**Values of volume per atom, density, formation energy and minimum direct gap in crystals of space group P3m1**

Calculations with LAK in VASP supplied the volume per atom, density, formation energy and minimum direct gap of the 6 crystals of space group P3m1 shown in the table.

<table>
<tr><th>crystal</th><th>volume per atom (Å³)</th><th>density (g/cm³)</th><th>formation energy (eV/atom)</th><th>minimum direct gap (eV)</th></tr>
<tr><td>SiGe5</td><td>23.52</td><td>4.603</td><td>0.020</td><td>0.71</td></tr>
<tr><td>CsLiSO</td><td>25.96</td><td>3.004</td><td>−1.102</td><td>1.25</td></tr>
<tr><td>NaLiSO</td><td>16.27</td><td>1.989</td><td>−1.209</td><td>0.50</td></tr>
<tr><td>Al2InN3</td><td>12.30</td><td>4.745</td><td>−0.985</td><td>1.84</td></tr>
<tr><td>RbLiSO</td><td>22.82</td><td>2.555</td><td>−1.146</td><td>0.97</td></tr>
<tr><td>KLiSO</td><td>20.45</td><td>1.910</td><td>−1.193</td><td>0.79</td></tr>
</table>

The formation energy is highest for SiGe5, with 0.020 eV/atom, and lowest for NaLiSO, with −1.209 eV/atom. The formation energy and the density tend to rise together in this table. One departure from the trend concerns SiGe5 and Al2InN3. The formation energy is 0.020 eV/atom for SiGe5 and −0.985 eV/atom for Al2InN3, while the density is 4.603 g/cm³ and 4.745 g/cm³ respectively, so the density of SiGe5 is lower. Along the series NaLiSO −1.209 eV/atom, KLiSO −1.193 eV/atom, RbLiSO −1.146 eV/atom, CsLiSO −1.102 eV/atom, in which a single element descends one group, each step gives a higher value of the formation energy.